# Crystals that contain zinc: effective hole mass and effective electron mass from calculations

What you see in the table are the effective hole mass and effective electron mass of 9 crystals that contain zinc, calculated with r2SCAN using VASP. One thing to keep in mind is that the structures were relaxed with PBEsol before these calculations were done.

| crystal | hole mass (mₑ) | electron mass (mₑ) |
|---|---|---|
| ZnCdTe2 (P-4m2) | 0.22 | 0.11 |
| Mg2ZnCdTe4 (Cm) | 0.44 | 0.18 |
| Zn3AlInO6 (R3m) | 0.86 | 0.23 |
| Mg2ZnCdS4 (P3m1) | 0.64 | 0.23 |
| MgZn3O4 (P3m1) | 0.91 | 0.25 |
| ZnSiN2 (P3m1) | 0.73 | 0.26 |
| MgZnO2 (R3m) | 0.93 | 0.29 |
| Y4MgZnS8 (F-43m) | 0.61 | 0.34 |
| ZnSiBi2O6 (R3) | 1.32 | 0.56 |

In general, a larger effective electron mass comes with a larger effective hole mass in this table, with some exceptions. Not every pair fits. For Y4MgZnS8 the effective electron mass is 0.34 mₑ and for Zn3AlInO6 it is 0.23 mₑ, so Y4MgZnS8 is ahead there. Its effective hole mass, however, is smaller: 0.61 mₑ for Y4MgZnS8, 0.86 mₑ for Zn3AlInO6.

For the 4 crystals that contain oxygen, the effective hole mass averages 1.01 mₑ, compared with 0.53 mₑ for the remaining ones. The effective hole mass spans from 0.22 mₑ for ZnCdTe2 up to 1.32 mₑ for ZnSiBi2O6.